The table below lists the mean nearest-neighbour distance and surface energy of 9 films that contain titanium, calculated with SevenNet-l3i5 in SevenNet 0.13.0.

```
crystal        crystal structure    film  mean nearest-neighbour distance (Å)  surface energy (J/m²)
Ti2WMoC4(010)               C2/m   4.6 Å                                2.113                   3.06
Ti2NbWO8(001)               Immm  10.2 Å                                1.931                   0.61
TiSi(001)                   Pnma  10.0 Å                                2.472                   2.36
TiZn3(111)            Cu3Au type  13.4 Å                                2.724                   1.18
Ti2MnCo(110)              P4/mmm   6.2 Å                                2.488                   1.81
TiNiSi2(100)              Pmn2_1   3.8 Å                                2.396                   1.34
TiSiN2(11-20)               R-3m   4.2 Å                                1.942                   2.05
MgTiO3(0001)                 R-3  14.0 Å                                1.885                   1.59
TiCoBi(110)         half-Heusler   8.4 Å                                2.471                   1.23
```

Knowing the mean nearest-neighbour distance of a crystal in this table tells you little about its surface energy. TiSi(001) and TiCoBi(110) have nearly the same mean nearest-neighbour distance (2.472 Å and 2.471 Å) but clearly different surface energies (2.36 J/m² and 1.23 J/m²). Ti2WMoC4(010) has the highest surface energy in the table, at 3.06 J/m², and Ti2NbWO8(001) the lowest, at 0.61 J/m².